Below, the density, volume per atom and Fermi velocity of 10 crystals of the Cu3Au type are shown. These values were obtained from r2SCAN calculations in GPAW.

```
crystal  density (g/cm³)  volume per atom (Å³)  mean Fermi velocity (×10⁵ m/s)
V3Cu               6.879                  13.1                           2.340
Zr3Cu              7.052                  19.9                           2.826
Mn3Pb              8.492                  18.2                           3.163
AlIr3             17.769                  14.1                           3.461
Ta3Cu             15.108                  16.7                           3.679
Nb3Cu              8.596                  16.5                           3.782
YPt3              16.230                  17.2                           4.146
ZrZn3              7.262                  16.4                           4.617
HfZn3              9.690                  16.0                           5.191
Ag3Pt             12.880                  16.7                           9.489
```

Between volume per atom and Fermi velocity, no clear connection appears in this table. A steady rise in volume per atom is seen down the group: V3Cu 13.1 Å³, Nb3Cu 16.5 Å³, Ta3Cu 16.7 Å³. Only one element is changed. Nearly equal volume per atom does not mean equal Fermi velocity here. Nb3Cu has 16.5 Å³ and 3.782 ×10⁵ m/s. Ag3Pt has 16.7 Å³ and 9.489 ×10⁵ m/s. At the top of the range in volume per atom stands Zr3Cu, with 19.9 Å³. At the bottom stands V3Cu, with 13.1 Å³.